A table of elastic constant C12 and formation energy for crystals that contain aluminium

The table below lists the elastic constant C12 and formation energy of 8 crystals that contain aluminium, all calculated with MACE-MPA-0+D3(BJ) in MACE 0.3.16. A word of caution: calculations like these say nothing about whether every crystal here can be made, and some of them are known only on paper.

| crystal | structure | C12 (GPa) | formation energy (eV/atom) |
|---|---|---|---|
| ScAlO3 | R3c | 166.24 | -3.485 |
| Y2Al2InN5 | R3m | 160.14 | -1.065 |
| ScAlO3 | R32 | 150.34 | -3.433 |
| Al2CdSnO6 | P-3m1 | 118.10 | -2.242 |
| NbAlC2 | P6_3mc | 112.61 | 0.200 |
| YAl2CNO | R-3m | 111.41 | -1.660 |
| AlGa2AsP2 | P3m1 | 61.91 | -0.427 |
| Al2Ga3As4P | R3m | 58.34 | -0.375 |

If you sort the table by elastic constant C12, you will find that a higher elastic constant C12 generally means a lower formation energy. Y2Al2InN5 and Al2CdSnO6 are an example that does not fit. Although the elastic constant C12 of Y2Al2InN5 is higher (160.14 GPa, versus 118.10 GPa for Al2CdSnO6), its formation energy is higher (-1.065 eV/atom, versus -2.242 eV/atom). We see a further exception when NbAlC2 is compared with AlGa2AsP2. Here NbAlC2 has the higher elastic constant C12, 112.61 GPa against 61.91 GPa for AlGa2AsP2. Its formation energy, however, is higher: 0.200 eV/atom for NbAlC2 and -0.427 eV/atom for AlGa2AsP2. The elastic constant C12 is highest for ScAlO3 (R3c) (166.24 GPa) and lowest for Al2Ga3As4P (58.34 GPa). The mean elastic constant C12 is 136.52 GPa for the 4 crystals that contain oxygen and 98.25 GPa for all other crystals in the table.